Calculated values: elastic constant C12, Young's modulus and formation energy of crystals of three elements

In the following table, 14 crystals of three elements are compared by their elastic constant C12, Young's modulus and formation energy, as calculated with PET-OMat-S in UPET.

| crystal | C12 (GPa) | Young's modulus (GPa) | formation energy (eV/atom) |
|---|---|---|---|
| KLi2Sb (Heusler) | 10.3 | 31.7 | -0.4940 |
| GaInSb2 (R3m) | 26.8 | 52.4 | -0.1066 |
| CdPbSe2 (P4/mmm) | 45.9 | 64.2 | -0.4751 |
| Zn2SnS3 (P-3m1) | 51.0 | 74.3 | -0.4345 |
| HfNiSi (half-Heusler) | 92.6 | 236.3 | -0.8073 |
| Y2NiSi3 (P-6m2) | 98.4 | 115.1 | -0.7138 |
| MnFe2Co (P-6m2) | 98.8 | 314.3 | 0.0436 |
| Zn4Ni5Si (P4/mmm) | 102.7 | 150.8 | -0.3108 |
| ZrWN (P3m1) | 121.2 | 236.5 | -0.6725 |
| Ru4SiGe3 (R3) | 122.6 | 195.6 | -0.3307 |
| FeCo4Ni3 (P-4m2) | 135.6 | 237.3 | -0.0213 |
| TiCo3C (Pm-3m) | 136.1 | 180.4 | -0.1921 |
| HfAl3Co4 (Im-3m) | 143.9 | 174.5 | -0.5335 |
| NiRu3Si4 (R3) | 158.1 | 221.7 | -0.5973 |

The formation energy and the Young's modulus of these crystals show no evident connection. Values of the formation energy extend from 0.0436 eV/atom in the case of MnFe2Co to -0.8073 eV/atom in the case of HfNiSi. Taken as a group, the 4 crystals that contain cobalt average -0.1758 eV/atom in formation energy. The others average -0.4943 eV/atom.